**Crystals that contain zinc compared by band gap, formation energy and density**

For this comparison I took 12 crystals that contain zinc and calculated their band gap, formation energy and density with LDA, using SIESTA 5.4.2.

```
crystal,structure,band gap (eV),formation energy (eV/atom),density (g/cm³)
ZnSeO3,Pnma,3.30,-1.3347,5.972
Zn5SeS4,I-4m2,2.04,-0.8141,4.530
NaZnHBr2,Pmmm,1.43,-1.0277,4.428
MgZnTeSe,Pmm2,1.32,-0.6895,4.522
Zn3GaInO6,R3m,1.25,-2.0111,6.278
MgZn2CdO4,Amm2,0.78,-1.8832,5.278
MnZnCdSe3,Imm2,0.27,-0.3537,5.282
ZnCdHg2Te2S2,P3m1,0.00,-0.3200,6.786
ZnPt,NiAs type,0.00,-0.0960,13.682
ZnCd4Te2S3,I4mm,0.00,-0.4286,6.718
ZnPbS2,P-6m2,0.00,-0.3560,5.551
ZnAg,P4/mmm,0.00,-0.0653,9.880
```

Crystals with a larger band gap mostly turn out to have a lower density. The tendency does not hold for ZnSeO3 compared with MgZnTeSe. Although the band gap of ZnSeO3 is larger (3.30 eV against 1.32 eV), its density, 5.972 g/cm³, is higher than the 4.522 g/cm³ of MgZnTeSe. The highest density in the table belongs to ZnPt, at 13.682 g/cm³, and the lowest to NaZnHBr2, at 4.428 g/cm³. Band gaps from LDA tend to fall below the measured ones. I should add that calculations of this kind say nothing about whether every one of these crystals can be made. Some exist only on paper.